Listed below are the density of states near the Fermi level and net spin moment per atom of 8 crystals of four elements, each computed at the PBE level with GPAW.

```
crystal	structure	DOS within 0.2 eV of the Fermi level (states/eV per atom)	net moment per atom (μB)
MnFeNi4Pt2	P-4m2	0.670	1.3
Mn2CoPdSb2	R3m	0.456	1.2
LaMnCrGe2	I-4m2	0.932	0.9
LaFe2SbO6	R3	0.406	0.6
CoCuAgSn	F-43m	0.719	0.2
Co2Cu3AgSn2	Amm2	0.702	0.2
BaSrV2S6	P-6m2	0.682	0.2
Y2MgTiS6	P-6m2	0.470	0.0
```

Among these crystals, the density of states near the Fermi level reached its maximum of 0.932 states/eV per atom for LaMnCrGe2 and its minimum of 0.406 states/eV per atom for LaFe2SbO6. In this set of crystals, the net spin moment per atom varied without any apparent dependence on the density of states near the Fermi level.